For 8 crystals of four elements, the net spin moments per atom were calculated with LDA using SIESTA, and the results are gathered in the following table. The geometries were not relaxed anew here, but taken from an earlier relaxation with PBEsol. Unlike the other columns, the mean atomic mass is not calculated but simply follows from the formula of each crystal.

```
crystal               mean atomic mass (u)  net moment per atom (μB)
ZrTiMn2O6 (R3)                          34                     0.000
Ba2MnCdO4 (P4/mmm)                      63                     0.000
Ti2TaAl3Co6 (Pmm2)                      59                     0.000
BaTiIr6Si4 (P6/mmm)                    121                     0.049
MnCoAs2P2 (P2)                          54                     0.100
Ba2Zr2Co3O8 (I4/mmm)                    51                     0.183
TaFePb2O6 (Fm-3m)                       75                     0.483
Mn2FeNi12Pd (Pmmm)                      61                     0.972
```

Taken as a group, the 3 crystals that contain titanium show a mean net spin moment per atom of 0.016 μB, compared with 0.348 μB for the others. The net spin moment per atom offers little guidance as to the mean atomic mass here, since the two show no clear connection across the table.